# Memo on minimum direct gaps of crystals that contain tellurium

For 9 crystals that contain tellurium I calculated the minimum direct gaps with HSE06@PBE in GPAW 26.7.0. The results are in the table that follows. The geometries come from an earlier relaxation with r2SCAN+D3(BJ). I derived the mean atomic mass from each formula. It is not an output of the calculations.

| crystal | minimum direct gap (eV) | mean atomic mass (u) |
|---|---|---|
| Al2TeSe (R3m) | 2.0 | 65.1 |
| Al8Te2Se3S3 (Cm) | 1.9 | 50.3 |
| TeCl2 (rutile) | 1.7 | 66.2 |
| Ga8Te2Se3S3 (Cm) | 1.6 | 71.6 |
| ZrHf2Te2S4 (C2/m) | 1.6 | 92.4 |
| GaTe (R3m) | 1.3 | 98.7 |
| Ga6In2Te3Se5 (P3m1) | 1.1 | 89.1 |
| In6Te2Se3S (Cm) | 1.0 | 101.1 |
| In8Te2Se3S3 (Cm) | 1.0 | 94.2 |

In general, a higher mean atomic mass goes with a smaller minimum direct gap in this set, with some exceptions. I find that Al2TeSe and Al8Te2Se3S3 break the tendency. Al2TeSe has the higher mean atomic mass (65.1 u to 50.3 u), while its minimum direct gap, 2.0 eV, is larger than that of Al8Te2Se3S3, 1.9 eV.